Each row gives band gap, electron affinity and ionisation energy for one of 12 films with (110) faces that contain silicon. The numbers were calculated with PBEsol, using VASP.

```
crystal,crystal structure,film,band gap (eV),electron affinity (eV),ionisation energy (eV)
SiO2(110),–,"12 Å, O at the surface",3.892,4.1,8.0
Zn2SiO4(110),I-42d,12.4 Å,2.210,5.5,7.7
ThSiO4(110),–,"13 Å, O at the surface",4.325,2.8,7.1
SiS2(110),I-42d,11.4 Å,2.403,4.3,6.7
Cu2SiS3(110),Cmc2_1,16.3 Å,1.069,4.3,5.4
MgSiN2(110),–,"10 Å, Mg at the surface",2.632,2.7,5.4
SiC(110),zinc blende,"9.3 Å, H-capped",1.901,3.2,5.1
Si(110),Ia-3,"4.7 Å, H-capped",1.958,3.0,5.0
SiGe3(110),C2/m,"7.6 Å, H-capped",1.548,3.3,4.8
Si3Ge(110),Cmcm,"6.3 Å, H-capped",1.285,3.5,4.8
WSiO4(110),I4_1md,8.7 Å,0.335,4.4,4.8
SiGe(110),zinc blende,"11.7 Å, H-capped",0.878,3.6,4.4
```

Of all entries, ThSiO4(110) has the largest band gap, 4.325 eV. WSiO4(110) has the smallest one, 0.335 eV. A larger band gap mostly goes with a higher ionisation energy here. Si(110) and Cu2SiS3(110) go against this tendency. Si(110) has the larger band gap (1.958 eV against 1.069 eV), but its ionisation energy is lower (5.0 eV against 5.4 eV).